All of the numbers in the following table come from calculations with PBEsol, run in GPAW. They give the electron affinity and band gap of 10 films that contain nitrogen. For these calculations we started from crystal structures that had been relaxed with r2SCAN.

| crystal | crystal structure | film | electron affinity (eV) | band gap (eV) |
|---|---|---|---|---|
| B3P2N(100) | Imm2 | 6.0 Å | 4.55 | 0.89 |
| AlN(001) | rock salt | 14.2 Å | 1.15 | 3.73 |
| Al3SbPN(010) | Cm | 5.4 Å | 4.58 | 0.35 |
| LiSi2N3(110) | Cmc2_1 | 13.8 Å | 1.70 | 3.66 |
| In2AsN(100) | Pmn2_1 | 3.9 Å | 3.31 | 1.72 |
| Si2GeN4(010) | P2_1/m | 5.9 Å | 4.38 | 1.61 |
| NaNO2(100) | Imm2 | 8.9 Å | 3.15 | 2.23 |
| InAlN2(11-20) | P3m1 | 8.3 Å | 4.47 | 0.82 |
| Ga2AsN(11-20) | P3m1 | 5.4 Å | 4.52 | 0.57 |
| NaTaN2(11-20) | R-3m | 6.2 Å | 2.46 | 1.48 |

Reading down the column, we find that the band gap is largest for AlN(001), at 3.73 eV, and smallest for Al3SbPN(010), at 0.35 eV. In most cases, the crystal with the larger electron affinity of a pair is also the one whose band gap is smaller, so one property tends to fall as the other rises. The comparison of In2AsN(100) with NaTaN2(11-20) goes against the trend. Although In2AsN(100) has the larger electron affinity of the two, 3.31 eV rather than 2.46 eV, its band gap is larger: 1.72 eV against 1.48 eV.